This table gives calculated values of the density of states near the Fermi level, net spin moment per atom and surface energy for 6 films that contain germanium. The calculations used PBE as implemented in Quantum ESPRESSO.

| crystal | crystal structure | film | DOS within 0.2 eV of the Fermi level (states/eV per atom) | net moment per atom (μB) | surface energy (J/m²) |
|---|---|---|---|---|---|
| CoGe(110) | CsCl type | 10.4 Å | 0.61 | 0.33 | 0.598 |
| MnGeSn(100) | P4/nmm | 6.5 Å | 0.66 | 0.88 | 0.628 |
| MnNi2Ge(110) | Heusler | 6.2 Å | 0.60 | 1.10 | 1.313 |
| FeGe(10-10) | P6/mmm | 10.0 Å | 0.65 | 0.85 | 1.412 |
| MnCoGe(11-20) | P6_3/mmc | 8.2 Å | 0.83 | 1.28 | 1.585 |
| Fe2SiGe(001) | P2_1 | 13.8 Å | 0.81 | 0.71 | 1.779 |

There is a tendency for a higher density of states near the Fermi level to go with a higher surface energy. CoGe(110) and MnNi2Ge(110) go against this tendency. The density of states near the Fermi level of CoGe(110) is higher (0.61 states/eV per atom against 0.60 states/eV per atom), while its surface energy is lower: 0.598 J/m² against 1.313 J/m². The highest surface energy in the table belongs to Fe2SiGe(001) (1.779 J/m²), the lowest to CoGe(110) (0.598 J/m²).